### Sheets that contain selenium: band gap and layer spacing

Calculated with rVV10 in the unnamed plane-wave code, the band gap and layer spacing of 11 sheets that contain selenium are collected in the table below.

| crystal | form | band gap (eV) | layer spacing (Å) |
|---|---|---|---|
| GaSe | 3 layers | 0.8 | 8.003 |
| CdGeSe3 | 2 layers | 0.0 | 8.829 |
| Th2SeS5 | 2 layers | 1.4 | 9.358 |
| GaAsP2Se6 | 4 layers | 0.5 | 6.660 |
| CrSe2 | turned 180°, Se over Se | 0.0 | 6.508 |
| Bi4Se3S3 | 2 layers | 1.0 | 11.814 |
| GeBi2Te3Se | parallel, Se over Te | 0.0 | 15.040 |
| TiSe2 | 3 layers | 0.0 | 6.282 |
| W2Mo3Se7S3 | 2 layers | 1.1 | 6.497 |
| PtMoSeS3 | 2 layers | 0.2 | 6.327 |
| Al2Se5 | 2 layers | 1.3 | 6.299 |

The layer spacing gives no clear indication of the band gap here.